## Calculated density of states near the Fermi level and net spin moment per atom of crystals of three elements

The density of states near the Fermi level and net spin moment per atom of 9 crystals of three elements were computed with LDA in GPAW 26.7.0. The table collects the results. Before these calculations, the structures were relaxed with PBEsol.

```
crystal,DOS within 0.2 eV of the Fermi level (states/eV per atom),net moment per atom (μB)
HfVSe4 (Cmmm),0.67,0.172
FeOs2Sn (Heusler),1.14,0.856
BaVS3 (P6_3/mmc),0.73,0.117
FeBiCl (Pmn2_1),0.96,0.886
Fe3Pd3Pt2 (P-4m2),1.00,1.289
FePd6Sb (P4/mmm),0.76,0.562
SrMn2P2 (P-3m1),0.77,0.605
AlCoCu (Imma),1.06,0.275
VW4N5 (I4/m),0.57,0.204
```

Crystals with a larger net spin moment per atom mostly have a higher density of states near the Fermi level as well. Compare FeBiCl and AlCoCu. The net spin moment per atom is 0.886 μB for FeBiCl and 0.275 μB for AlCoCu. The density of states near the Fermi level of FeBiCl, 0.96 states/eV per atom, is nevertheless lower than that of AlCoCu, 1.06 states/eV per atom.